Crystals of space group Cm that contain tellurium and their calculated band gaps

I used VASP with r2SCAN+rVV10 to calculate the band gaps of 8 crystals of space group Cm that contain tellurium, and the table lists the results. Before these calculations, I relaxed the crystal structures with PBE+D3(BJ). The column of mean atomic masses is derived from the formulas alone.

| crystal | mean atomic mass (u) | band gap (eV) |
|---|---|---|
| Al2TeSe | 65.13 | 1.178 |
| ReMoTe2S2 | 100.25 | 0.000 |
| Mo3TeSe4S | 84.82 | 0.778 |
| InBiSb2Te6 | 133.29 | 0.000 |
| NbW3Te3Se5 | 118.51 | 0.000 |
| Al3GaTeSe3 | 64.40 | 1.297 |
| MoTeS | 85.20 | 0.762 |
| Sb4Te3S3 | 96.60 | 0.000 |

Where one crystal has a larger band gap than another, its mean atomic mass is in most cases lower. Crystals that contain selenium, of which there are 4, average 0.813 eV in band gap, while the others average 0.191 eV.